Crystals that contain gallium: densities of states near the Fermi level

The table lists densities of states near the Fermi level for 15 crystals that contain gallium, calculated with WC in FLEUR. Structures had been relaxed with PBE before these calculations. The atomic mass column is taken from the chemical formula alone.

```
crystal     structure  DOS within 0.2 eV of the Fermi level (states/eV per atom)  mean atomic mass (u)
LuGaSn           Imma                                                       0.52                   121
GaAg2Pt         F-43m                                                       0.34                   120
Zn4GaAuOs2       R-3m                                                       0.37                   114
GaMo6Bi          Pm-3                                                       0.54                   107
Zn4GaCdOs2       R-3m                                                       0.39                   103
GaMo6As          Pm-3                                                       0.47                    90
Ga4Sb3As         P3m1                                                       0.04                    90
Li4GaAu2Pb        R3m                                                       0.29                    87
GaSe        NiAs type                                                       0.30                    74
V6GaPb           Pm-3                                                       1.83                    73
GaInAsN           R3m                                                       0.11                    68
Ga4As3N          Cmmm                                                       0.46                    65
Ga3Ni5           Cmmm                                                       0.50                    63
MnGa           P4/mmm                                                       0.48                    62
Ti6GaBSb          P-6                                                       0.68                    54
```

Of all crystals here, V6GaPb has the highest density of states near the Fermi level and Ga4Sb3As the lowest. In this table the density of states near the Fermi level and the mean atomic mass show no clear relation.

Whether each of these crystals can be made is beyond what these calculations show. Some are known only on paper.